### Minimum optical phonon frequency and density of states near the Fermi level, computed for crystals of space group P4/mmm

The following table gives minimum optical phonon frequency and density of states near the Fermi level for 14 crystals of space group P4/mmm, as calculated by Quantum ESPRESSO at the LDA level.

| crystal | min. optical phonon at Γ (cm⁻¹) | DOS within 0.2 eV of the Fermi level (states/eV per atom) |
|---|---|---|
| Al2AsN | −326.5 | 0.18 |
| TiSiCN | −250.4 | 0.33 |
| MgCdTe2 | 30.8 | 0.28 |
| Cd2SeS | 42.9 | 0.15 |
| InAg | 76.8 | 0.34 |
| Co2IrSi3 | 84.9 | 0.66 |
| TaPt | 121.4 | 0.55 |
| TaPd | 133.2 | 0.71 |
| TaRh | 142.8 | 0.72 |
| HfTaC2 | 165.9 | 0.27 |
| Al2CoNi | 190.8 | 0.54 |
| TaAl | 218.4 | 0.34 |
| TiTaCN | 222.1 | 0.33 |
| HfTiCN | 231.8 | 0.28 |

The values of density of states near the Fermi level give no clear indication of minimum optical phonon frequency here. Crystals that contain tantalum (6 entries) have a mean minimum optical phonon frequency of 167.3 cm⁻¹, the others one of 10.1 cm⁻¹. Negative values in the phonon frequency table denote imaginary frequencies. A structure with an imaginary frequency is not stable in the given form.